### Films that contain arsenic: calculated ionisation energy, surface energy and band gap

The table below collects the calculated ionisation energy, surface energy and band gap of 9 films that contain arsenic, obtained with r2SCAN in VASP 6.6.1.

| crystal | crystal structure | film | ionisation energy (eV) | surface energy (J/m²) | band gap (eV) |
|---|---|---|---|---|---|
| AlCdAsSe(11-20) | R3m | 8.2 Å | 5.9 | 0.53 | 2.08 |
| Zn2CuAs2O8(001) | P-1 | 18.8 Å | 7.7 | 0.38 | 1.53 |
| Ga2BSbAs2(11-20) | P3m1 | 9.7 Å | 5.0 | 0.74 | 0.84 |
| AlGa2AsP2(11-20) | P3m1 | 5.9 Å | 5.6 | 0.94 | 0.70 |
| Ga3In2SbAs4(11-20) | R3m | 6.3 Å | 5.1 | 0.60 | 0.59 |
| CdSnAs2(110) | I-42d | 6.5 Å | 5.2 | 0.59 | 0.56 |
| SbAs(11-20) | R3m | 6.1 Å | 5.1 | 0.51 | 0.54 |
| In2SbAs(110) | I-42d | 6.7 Å | 4.9 | 0.53 | 0.53 |
| Al2Ga3Sb4As(100) | Imm2 | 6.4 Å | 4.9 | 0.65 | 0.20 |

The band gap ranges from 0.20 eV for Al2Ga3Sb4As(100) to 2.08 eV for AlCdAsSe(11-20). As a rule, the band gap tends to be larger where the ionisation energy is higher. Against this tendency, CdSnAs2(110) has a higher ionisation energy than Ga2BSbAs2(11-20) (5.2 eV against 5.0 eV) but a smaller band gap (0.56 eV against 0.84 eV). Among the 5 crystals that contain antimony, the mean band gap is 0.54 eV, compared with 1.22 eV for the remaining ones.